The following effective electron mass, minimum direct gap, effective hole mass and volume per atom of 7 crystals of two elements were calculated with the unnamed plane-wave code at the r2SCAN+D4 level.

```
crystal  structure  electron mass (mₑ)  minimum direct gap (eV)  hole mass (mₑ)  volume per atom (Å³)
AlN       wurtzite                0.31                     4.95             0.7                  10.3
MgO       wurtzite                0.37                     4.25             1.1                  11.7
AlCl3         C2/m                1.01                     5.94             1.6                  22.4
InS           C2/m                0.35                     2.04             0.4                  23.9
SiS2          Ibam                0.90                     3.51             1.6                  24.6
Sb2Te3        R-3m                0.12                     0.35             0.1                  33.1
Bi2Te3         R3m                0.12                     0.62             0.2                  35.7
```

In general, the minimum direct gap is smaller where the volume per atom is larger. The tendency does not hold for AlCl3 and AlN. With a larger volume per atom (22.4 Å³ against 10.3 Å³), AlCl3 still has a larger minimum direct gap (5.94 eV against 4.95 eV).